For each of 8 point defects in crystals that contain hafnium, the table shows the gap between filled and empty levels and maximum atomic spin moment. These are calculated values (revPBE, GPAW). All structures had been relaxed with PBEsol before these calculations.

```
crystal    crystal structure                                      defect  gap between filled and empty levels (eV)  max. spin moment of an atom (μB)
HfSiO4              I4_1/amd                  Nb-doped, cell of 36 atoms                                      0.99                             0.755
Zr3HfO8                 Pmm2                  Nb-doped, cell of 24 atoms                                      0.00                             0.717
ZrHfGe2O8                I-4  Ge vacancy (site 1 of 2), cell of 23 atoms                                      0.47                             0.434
ZrHfO4                P2_1/m                Hf vacancy, cell of 23 atoms                                      0.22                             0.416
HfTi3O8                 P2/m                                    6.25% Cl                                      0.13                             0.348
HfSO                   P2_13                  As-doped, cell of 24 atoms                                      0.00                             0.236
HfSiC2                  P3m1                  Sb-doped, cell of 32 atoms                                      0.00                             0.083
Cs2HfF6                P-3m1                Cs vacancy, cell of 26 atoms                                      0.00                             0.076
```

Ordering the crystals by rising maximum atomic spin moment puts them roughly in order of rising gap between filled and empty levels too. Nb-doped Zr3HfO8 and HfTi3O8 with 6.25% Cl are an exception. Nb-doped Zr3HfO8 has a larger maximum atomic spin moment than HfTi3O8 with 6.25% Cl (0.717 μB and 0.348 μB), but a smaller gap between filled and empty levels (0.00 eV and 0.13 eV).